Calculated density of states near the Fermi level and density for crystals of space group Pmm2

This table collects calculated density of states near the Fermi level and density for 16 crystals of space group Pmm2. The method throughout is PBEsol, and the program is the unnamed code.

| crystal | DOS within 0.2 eV of the Fermi level (states/eV per atom) | density (g/cm³) |
|---|---|---|
| CuAg5Sn2 | 0.282 | 9.97 |
| TaSn2SbO6 | 0.230 | 7.05 |
| CuAu5Sn2 | 0.297 | 14.79 |
| FeNi6Pt | 1.250 | 11.21 |
| AlGaAsN | 0.164 | 4.82 |
| AgAu3 | 0.316 | 17.15 |
| NbSn2SbO6 | 0.238 | 6.12 |
| AlCuRu2 | 0.927 | 9.26 |
| CuPd5Sn2 | 0.377 | 11.24 |
| VSn2SbO6 | 0.253 | 5.95 |
| AlCu6Sn | 0.278 | 8.48 |
| Zr3Ag3Hg2 | 0.620 | 10.65 |
| AlGa3Bi3N | 0.464 | 7.35 |
| ZrHfTi2N4 | 0.277 | 8.35 |
| NiIrSi2 | 0.284 | 10.28 |
| Ni3Pd3Sn2 | 0.551 | 10.72 |

As a rule, crystals with a higher density of states near the Fermi level also have a higher density, though the tendency is not strict. One exception is AlCuRu2. Its density of states near the Fermi level is higher than that of CuAu5Sn2 (0.927 states/eV per atom against 0.297 states/eV per atom), yet its density is lower (9.26 g/cm³ against 14.79 g/cm³).